The table lists the minimum direct gaps of 8 crystals that contain scandium, calculated with HSEsol in the unnamed plane-wave code. The geometries were taken from earlier relaxations with rVV10. The column of mean atomic mass is derived from the formula of each crystal rather than calculated.

| crystal | structure | minimum direct gap (eV) | mean atomic mass (u) |
|---|---|---|---|
| ScGe2SbTe5 | P3m1 | 0.672 | 105.55 |
| Sc2Ge2Te5 | P-3m1 | 1.117 | 97.02 |
| Sc4Te5Se | Cm | 0.984 | 89.68 |
| ScGeSbS4 | R3m | 0.676 | 52.51 |
| ScInGeS4 | R3m | 1.616 | 51.52 |
| ScCl3 | R-3 | 5.231 | 37.83 |
| Sc2Ge2O5 | P-3m1 | 1.752 | 35.02 |
| Sc2CCl2 | P-3m1 | 1.974 | 34.56 |

The minimum direct gap ranges from 0.672 eV for ScGe2SbTe5 to 5.231 eV for ScCl3. A larger minimum direct gap usually goes together with a lower mean atomic mass in this table.

Sc2Ge2Te5 has a larger minimum direct gap than ScGeSbS4 (1.117 eV against 0.676 eV), but its mean atomic mass is higher (97.02 u against 52.51 u). ScGe2SbTe5 and ScGeSbS4 have nearly the same minimum direct gap (0.672 eV and 0.676 eV) but clearly different mean atomic masses (105.55 u and 52.51 u).